Calculated onset of strong absorption, extinction coefficient at 193 nm, reflectance at 589 nm and median optical transition energy for crystals of three elements

The onset of strong absorption, extinction coefficient at 193 nm, reflectance at 589 nm and median optical transition energy shown for the following 9 crystals of three elements were obtained by calculation, with WC as the method and Elk 10.4.9 as the code. All geometries had been relaxed with HSE06 prior to the calculations reported here.

| crystal | structure | onset of absorption above 10 per μm (eV) | extinction coefficient at 193 nm | reflectance at 589 nm (%) | median optical transition energy (eV) |
|---|---|---|---|---|---|
| CaHF | half-Heusler | 4.923 | 0.54 | 7.75 | 8.34 |
| LaAlO3 | cubic perovskite | 4.554 | 0.58 | 15.28 | 8.69 |
| CaHF | P4/nmm | 4.119 | 0.79 | 8.58 | 8.35 |
| Mg3ZnS4 | P-43m | 3.812 | 1.83 | 16.54 | 6.51 |
| CaHF | P4_222 | 3.689 | 1.05 | 8.73 | 8.16 |
| CaHF | P-43m | 3.672 | 1.03 | 8.60 | 8.33 |
| MgSiAs2 | I-42d | 2.162 | 2.55 | 40.34 | 3.87 |
| Mg2ZnAs2 | P3m1 | 1.746 | 2.44 | 43.94 | 3.31 |
| MgAs2P2 | P2_1/c | 1.694 | 2.65 | 38.84 | 3.63 |

Of all entries, CaHF (half-Heusler) shows the lowest extinction coefficient at 193 nm, 0.54, while MgAs2P2 shows the highest, 2.65. Crystals with a higher onset of strong absorption tend to have a lower extinction coefficient at 193 nm. Compare Mg3ZnS4 with CaHF (P-43m): the onset of strong absorption is 3.812 eV for Mg3ZnS4 and 3.672 eV for CaHF (P-43m), so Mg3ZnS4 has the higher onset of strong absorption. Its extinction coefficient at 193 nm, however, is higher, 1.83 against 1.03.